## Antimony-doped crystals and their change in volume per atom, distance to the site's neighbours and substitution energy

The table below lists 12 antimony-doped crystals with their change in volume per atom, distance to the site's neighbours and substitution energy. All values were calculated with PET-OMAD-S in UPET 0.3.1.

```
crystal      crystal structure                                                               defect  change in volume (%)  mean distance to neighbours (Å)  substitution energy (eV)
Sn3PbTe4                 Pm-3m                                           Sb-doped, cell of 32 atoms                 -0.73                             3.09                     0.700
Ti2Sn                 P6_3/mmc                                           Sb-doped, cell of 36 atoms                 -0.07                             2.90                    -0.246
Ti4Si5Ge3                   C2                                           Sb-doped, cell of 36 atoms                  1.55                             2.77                     0.741
Hg2TeS                     R3m                                           Sb-doped, cell of 28 atoms                 -0.64                             2.70                     0.781
NiPt4Mo2Si5                 Pm                                           Sb-doped, cell of 24 atoms                  2.37                             2.69                     0.839
Si4Ge5Sn                   R3m                                           Sb-doped, cell of 30 atoms                  2.38                             2.65                     0.679
MoP                    WC type                                           Sb-doped, cell of 36 atoms                  2.11                             2.59                     2.787
Si5Ge3                    Pmm2                                           Sb-doped, cell of 32 atoms                  1.61                             2.59                     0.830
SiGe                        Cm  Sb-doped, −1% biaxial strain in the (10-10) plane, cell of 54 atoms                  0.56                             2.57                     0.818
Si                     diamond                                           Sb-doped, cell of 32 atoms                  1.70                             2.57                     0.868
CoNi3Si8                I4/mmm                                           Sb-doped, cell of 24 atoms                  4.10                             2.44                     2.005
Ga2InN3                   P3m1                                           Sb-doped, cell of 36 atoms                  0.69                             2.17                     1.696
```

If you compare pairs of crystals, the one with the larger distance to the site's neighbours mostly has the lower substitution energy. The tendency does not hold for Sb-doped Ti4Si5Ge3 and Sb-doped Si4Ge5Sn. The distance to the site's neighbours of Sb-doped Ti4Si5Ge3 is 2.77 Å and that of Sb-doped Si4Ge5Sn is 2.65 Å, but the substitution energy of Sb-doped Ti4Si5Ge3 (0.741 eV) is higher than that of Sb-doped Si4Ge5Sn (0.679 eV). Among these crystals, Sb-doped MoP has the highest substitution energy (2.787 eV) and Sb-doped Ti2Sn the lowest (-0.246 eV).